This report covers 11 crystals of space group P-43m that contain nitrogen. Their band gaps were obtained from PBE calculations carried out in FLEUR MaX-R8.1 and are given in the following table. All calculations start from structures that had previously been relaxed with PBEsol. The mean atomic mass is included for reference. It is obtained from the formula and does not depend on the calculations.

<table>
<tr><th>crystal</th><th>band gap (eV)</th><th>mean atomic mass (u)</th></tr>
<tr><td>AlB3N4</td><td>3.602</td><td>14.4</td></tr>
<tr><td>ScB3N4</td><td>2.914</td><td>16.7</td></tr>
<tr><td>InB3N4</td><td>3.433</td><td>25.4</td></tr>
<tr><td>GaAl3N4</td><td>3.435</td><td>25.8</td></tr>
<tr><td>Ga3AlN4</td><td>2.365</td><td>36.5</td></tr>
<tr><td>Y3AlN4</td><td>0.730</td><td>43.7</td></tr>
<tr><td>YGa3N4</td><td>1.425</td><td>44.3</td></tr>
<tr><td>Ga3InN4</td><td>1.035</td><td>47.5</td></tr>
<tr><td>Ga3SbN4</td><td>0.000</td><td>48.4</td></tr>
<tr><td>AlIn3N4</td><td>0.539</td><td>53.4</td></tr>
<tr><td>Cu4BrN</td><td>0.857</td><td>58.0</td></tr>
</table>

At the upper end of the range, AlB3N4 reaches a band gap of 3.602 eV. At the lower end stands Ga3SbN4, with 0.000 eV. A higher mean atomic mass is, for the most part, accompanied by a smaller band gap. One departure from the trend concerns GaAl3N4 and ScB3N4. With a mean atomic mass of 25.8 u, GaAl3N4 lies above ScB3N4 at 16.7 u, but its band gap, 3.435 eV, is larger than that of ScB3N4, 2.914 eV.

Band gaps obtained with PBE tend to be smaller than the corresponding measured gaps.